The following table reports calculated elastic constant C13 and density for 12 crystals of space group R-3m. The calculations were made with EAM, and LAMMPS was used throughout.

| crystal | C13 (GPa) | density (g/cm³) |
|---|---|---|
| Mg2Cu3Au | 83 | 7.5 |
| Fe2CoNi2 | 78 | 8.6 |
| Fe4Pd | 112 | 9.0 |
| Cu3Pd2 | 111 | 10.1 |
| AlCo4Ni2Pt | 112 | 10.1 |
| Fe3Ni4Pt | 100 | 11.0 |
| AlCu2Pt | 78 | 11.2 |
| Ni4PdPt | 18 | 11.2 |
| Co4PdPt | 39 | 11.3 |
| Co2Ni2Pt | 116 | 12.1 |
| Zr2Ta3 | 109 | 12.2 |
| TaCu | 49 | 14.2 |

The values of density lie between 7.5 g/cm³, found for Mg2Cu3Au, and 14.2 g/cm³, found for TaCu. Comparison of the elastic constant C13 with the density reveals no consistent tendency in either direction. A mean density of 9.5 g/cm³ is found for the 3 crystals that contain iron, and one of 11.1 g/cm³ for all other crystals in the table.